## Point defects in crystals that contain silicon and their density of states near the Fermi level, distance to the site's neighbours and change in volume per atom

Listed below are 14 point defects in crystals that contain silicon together with their density of states near the Fermi level, distance to the site's neighbours and change in volume per atom. These values were obtained from calculations with PBEsol performed in GPAW 26.7.0.

```json
[
  {"crystal": "Si7C", "crystal structure": "P-4m2", "defect": "B-doped, cell of 32 atoms", "DOS within 0.4 eV of the Fermi level (states/eV per atom)": 0.12, "mean distance to neighbours (Å)": 2.009, "change in volume (%)": -3.334},
  {"crystal": "Si2GeC", "crystal structure": "Cm", "defect": "12.5% As", "DOS within 0.4 eV of the Fermi level (states/eV per atom)": 0.15, "mean distance to neighbours (Å)": 2.381, "change in volume (%)": -0.097},
  {"crystal": "Si3C", "crystal structure": "P-4m2", "defect": "25% As", "DOS within 0.4 eV of the Fermi level (states/eV per atom)": 0.16, "mean distance to neighbours (Å)": 2.354, "change in volume (%)": 9.376},
  {"crystal": "W2Si3Ge", "crystal structure": "Amm2", "defect": "25% Bi", "DOS within 0.4 eV of the Fermi level (states/eV per atom)": 0.20, "mean distance to neighbours (Å)": 2.758, "change in volume (%)": 3.426},
  {"crystal": "Pt2Si", "crystal structure": "P-62m", "defect": "16.7% Ge", "DOS within 0.4 eV of the Fermi level (states/eV per atom)": 0.23, "mean distance to neighbours (Å)": 2.556, "change in volume (%)": 1.182},
  {"crystal": "CoNi2Si6", "crystal structure": "P-3m1", "defect": "16.7% In", "DOS within 0.4 eV of the Fermi level (states/eV per atom)": 0.25, "mean distance to neighbours (Å)": 2.532, "change in volume (%)": 8.460},
  {"crystal": "SiGe", "crystal structure": "Iba2", "defect": "12.5% As", "DOS within 0.4 eV of the Fermi level (states/eV per atom)": 0.26, "mean distance to neighbours (Å)": 2.496, "change in volume (%)": 1.488},
  {"crystal": "TiSi2", "crystal structure": "Cmcm", "defect": "Ge-doped, cell of 30 atoms", "DOS within 0.4 eV of the Fermi level (states/eV per atom)": 0.29, "mean distance to neighbours (Å)": 2.773, "change in volume (%)": 0.606},
  {"crystal": "ZrSi2", "crystal structure": "Cmcm", "defect": "Nb-doped, cell of 30 atoms", "DOS within 0.4 eV of the Fermi level (states/eV per atom)": 0.29, "mean distance to neighbours (Å)": 2.749, "change in volume (%)": -1.097},
  {"crystal": "PdPt3Si4", "crystal structure": "Pmc2_1", "defect": "16.7% Ga", "DOS within 0.4 eV of the Fermi level (states/eV per atom)": 0.32, "mean distance to neighbours (Å)": 2.715, "change in volume (%)": 1.555},
  {"crystal": "SiGe7", "crystal structure": "R3", "defect": "14.3% Sb", "DOS within 0.4 eV of the Fermi level (states/eV per atom)": 0.32, "mean distance to neighbours (Å)": 2.697, "change in volume (%)": 4.889},
  {"crystal": "Ti4Si3Ge", "crystal structure": "Pmmm", "defect": "12.5% Nb", "DOS within 0.4 eV of the Fermi level (states/eV per atom)": 0.61, "mean distance to neighbours (Å)": 2.789, "change in volume (%)": 0.924},
  {"crystal": "Ti2SiGe", "crystal structure": "C2/m", "defect": "14.3% As", "DOS within 0.4 eV of the Fermi level (states/eV per atom)": 0.64, "mean distance to neighbours (Å)": 2.837, "change in volume (%)": 1.252},
  {"crystal": "YTiSi", "crystal structure": "P4/nmm", "defect": "25% V", "DOS within 0.4 eV of the Fermi level (states/eV per atom)": 1.04, "mean distance to neighbours (Å)": 2.712, "change in volume (%)": -1.824}
]
```

The distance to the site's neighbours ranged from 2.009 Å for B-doped Si7C to 2.837 Å for Ti2SiGe with 14.3% As. In most cases, a higher density of states near the Fermi level was accompanied by a larger distance to the site's neighbours. An exception to this tendency was SiGe7 with 14.3% Sb: its density of states near the Fermi level was higher than that of W2Si3Ge with 25% Bi (0.32 states/eV per atom against 0.20 states/eV per atom), yet its distance to the site's neighbours was smaller (2.697 Å against 2.758 Å). Among the crystals in the table, 3 contain carbon. Their mean distance to the site's neighbours was 2.248 Å, while that of the others was 2.692 Å.